Formation energy and density of states near the Fermi level calculated for crystals of space group P3m1 that contain oxygen

GPAW calculations at the r2SCAN level were carried out for 6 crystals of space group P3m1 that contain oxygen, and the resulting formation energy and density of states near the Fermi level are tabulated below. No calculation is required for the mean atomic mass, which is determined by the formula.

<table>
<tr><th>crystal</th><th>formation energy (eV/atom)</th><th>mean atomic mass (u)</th><th>DOS within 0.2 eV of the Fermi level (states/eV per atom)</th></tr>
<tr><td>Zn2CdSnO4</td><td>-1.25</td><td>53</td><td>0.06</td></tr>
<tr><td>Zn2CdCuO4</td><td>-1.17</td><td>46</td><td>0.19</td></tr>
<tr><td>InCdCuO3</td><td>-1.08</td><td>56</td><td>0.37</td></tr>
<tr><td>LaTiO3</td><td>-3.12</td><td>47</td><td>0.41</td></tr>
<tr><td>Zn2CuO3</td><td>-1.23</td><td>40</td><td>0.48</td></tr>
<tr><td>MgCu3O4</td><td>-1.04</td><td>35</td><td>0.92</td></tr>
</table>

The density of states near the Fermi level ranges from 0.06 states/eV per atom for Zn2CdSnO4 to 0.92 states/eV per atom for MgCu3O4. Where the density of states near the Fermi level is higher, the mean atomic mass is, as a rule, lower.

Against this trend, the mean atomic mass of InCdCuO3 (56 u) is higher than that of Zn2CdSnO4 (53 u), even though the density of states near the Fermi level of InCdCuO3 (0.37 states/eV per atom) is higher than that of Zn2CdSnO4 (0.06 states/eV per atom). For the 3 crystals that contain cadmium, the density of states near the Fermi level averages 0.21 states/eV per atom, whereas the remaining crystals average 0.60 states/eV per atom.